We calculated the elastic constant C12 and minimum optical phonon frequency of 16 crystals of space group P-3m1 at the PBE+D3(BJ) level with VASP. The values are listed in the table below.

| crystal | C12 (GPa) | min. optical phonon at Γ (cm⁻¹) |
|---|---|---|
| Zr3HfSe8 | 23 | 60.8 |
| ZrTi2S6 | 26 | 34.8 |
| HfTiS4 | 28 | 33.5 |
| SnSeS | 32 | 31.3 |
| HfTiTe4 | 17 | 31.0 |
| PtIrO4 | 109 | 29.6 |
| PtSn2S6 | 42 | 27.1 |
| ZrHfSe4 | 24 | 26.7 |
| TiSnSe4 | 28 | 25.0 |
| Ga2SeS | 26 | 23.6 |
| In2SeS | 22 | 20.6 |
| ReTeSe | 4 | 20.4 |
| Re2Se3S | −13 | 16.9 |
| GaInTeSe | 19 | 16.7 |
| Al2S3 | 48 | −113.0 |
| In2Se2S | 34 | −115.6 |

Within this set, the minimum optical phonon frequency shows no systematic dependence on the elastic constant C12. The mean elastic constant C12 is 20 GPa for the 10 crystals that contain selenium and 45 GPa for those that do not.

Any negative phonon frequency in the table should be read as an imaginary one, indicating that the structure is not stable as given.